Below are 13 films that contain germanium. Their density of states near the Fermi level and work function come from calculations with RPBE in VASP. The structures used here come from an earlier relaxation with PBE.

```
crystal              crystal structure                     film  DOS within 0.2 eV of the Fermi level (states/eV per atom)  work function (eV)
Pt2SiGe(100)                      Pmma                    9.9 Å                                                       0.18               4.562
NaAlGe(100)                     P4/nmm                   10.5 Å                                                       0.18               3.407
SiGe2Pb(11-20)                     R3m                    6.3 Å                                                       0.27               4.078
Ni2SiGe(110)                      Pmm2                    4.6 Å                                                       0.40               4.630
TaCo3Ir3Si3Ge2(100)                  –  14 Å, Ta at the surface                                                       0.46               3.914
TiTaSi3Ge(100)                      C2                    4.3 Å                                                       0.49               4.206
MoSiGe(100)                       Cmmm                    9.3 Å                                                       0.56               4.108
TiSiGe(001)                       C2/c                   10.9 Å                                                       0.66               3.775
TaPtWSi2Ge(100)                      –   8 Å, Pt at the surface                                                       0.67               4.652
MgMnGe(100)                     P4/nmm                    3.9 Å                                                       0.67               3.869
CoNiGe2(010)                    Pmn2_1                   16.0 Å                                                       0.68               4.509
W3Si4Ge2(010)                     C2/m                    4.6 Å                                                       0.75               4.453
TiNiSiGe(100)                   Pmn2_1                    5.8 Å                                                       0.78               4.326
```

For these crystals, the density of states near the Fermi level does not follow the work function in any clear way. The work function is largest for TaPtWSi2Ge(100), at 4.652 eV. It is smallest for NaAlGe(100), at 3.407 eV.

We split the table into two groups. The 3 crystals that contain nickel have a mean work function of 4.488 eV. The others average 4.102 eV. A similar work function does not mean a similar density of states near the Fermi level. SiGe2Pb(11-20) and MoSiGe(100) have 4.078 eV and 4.108 eV for work function. For density of states near the Fermi level they have 0.27 states/eV per atom and 0.56 states/eV per atom.